Calculated effective hole mass, formation energy and effective electron mass of crystals of space group Cmcm that contain sulfur

The table covers 6 crystals of space group Cmcm that contain sulfur. Each row gives the effective hole mass, formation energy and effective electron mass as calculated with PBEsol in GPAW 26.7.0.

| crystal | hole mass (mₑ) | formation energy (eV/atom) | electron mass (mₑ) |
|---|---|---|---|
| Na2SO4 | 3.40 | -1.88 | 0.523 |
| Y2TlCuS4 | 0.65 | -1.51 | 0.581 |
| RbY2CuS4 | 0.64 | -1.73 | 0.702 |
| NaY2CuS4 | 0.64 | -1.69 | 0.781 |
| CsCuS2 | 2.12 | -0.60 | 0.947 |
| CsRbPt3S4 | 1.14 | -0.76 | 1.002 |

There is a tendency for the effective electron mass to be larger where the formation energy is higher. Y2TlCuS4 has a higher formation energy than RbY2CuS4 (-1.51 eV/atom vs. -1.73 eV/atom), yet the effective electron mass of Y2TlCuS4 is smaller: 0.581 mₑ vs. 0.702 mₑ. The mean formation energy is -1.64 eV/atom among the 3 crystals that contain yttrium and -1.08 eV/atom among the others.